We calculated the shear modulus and mean nearest-neighbour distance of 9 crystals of space group R3m. The method was PET-OMAD-S, and the program was UPET. Calculations of this kind do not show whether all of these crystals can be made. Some of them exist only on paper.

| crystal | shear modulus (GPa) | mean nearest-neighbour distance (Å) |
|---|---|---|
| Ti3Nb2CN4 | 152.06 | 2.134 |
| ZrHfTi2N4 | 148.10 | 2.168 |
| Ga2In5P7 | 33.19 | 2.468 |
| Zn3Cd2Te3Se2 | 18.95 | 2.611 |
| MgZn4Te5 | 19.63 | 2.642 |
| Cd4HgRh2Si | 14.51 | 2.644 |
| ZrZnSb2 | 2.51 | 2.682 |
| ZnCd3HgTe5 | 14.55 | 2.759 |
| Mg2Cd2HgTe5 | 10.64 | 2.799 |

Crystals with a higher shear modulus tend to have a smaller mean nearest-neighbour distance. The trend is not strict. An example against the trend is MgZn4Te5. Its shear modulus of 19.63 GPa exceeds the 18.95 GPa of Zn3Cd2Te3Se2. Its mean nearest-neighbour distance of 2.642 Å is nonetheless larger than that of Zn3Cd2Te3Se2, which is 2.611 Å. Averaged over the 4 crystals that contain zinc, the shear modulus is 13.91 GPa. Averaged over the rest, it is 71.70 GPa.